Lattice parameter a and density of crystals of space group P2_13

We look at 7 crystals of space group P2_13. The table gives their lattice parameter a and density. The values were calculated in VASP with LDA. The mean atomic mass does not come from the calculations. It is found from the formula alone.

```json
[
  {"crystal": "BaPtGe", "a (Å)": 6.69, "mean atomic mass (u)": 135.01, "density (g/cm³)": 8.97},
  {"crystal": "AlPt", "a (Å)": 4.84, "mean atomic mass (u)": 111.03, "density (g/cm³)": 13.02},
  {"crystal": "BeAu", "a (Å)": 4.63, "mean atomic mass (u)": 102.99, "density (g/cm³)": 13.80},
  {"crystal": "MnSi", "a (Å)": 4.42, "mean atomic mass (u)": 41.51, "density (g/cm³)": 6.38},
  {"crystal": "NiSi", "a (Å)": 4.43, "mean atomic mass (u)": 43.39, "density (g/cm³)": 6.62},
  {"crystal": "FeSi", "a (Å)": 4.37, "mean atomic mass (u)": 41.97, "density (g/cm³)": 6.67},
  {"crystal": "FeGe", "a (Å)": 4.54, "mean atomic mass (u)": 64.24, "density (g/cm³)": 9.10}
]
```

The mean atomic mass and the lattice parameter a mostly rise together. A crystal with a higher mean atomic mass usually has a larger lattice parameter a. FeSi has a higher mean atomic mass than MnSi (41.97 u against 41.51 u). Yet its lattice parameter a is smaller: 4.37 Å against 4.42 Å. On average, the lattice parameter a is 4.41 Å for the crystals that contain silicon, of which there are 3. It is 5.17 Å for the rest. BaPtGe has the largest lattice parameter a in the table, 6.69 Å. The smallest lattice parameter a belongs to FeSi, with 4.37 Å.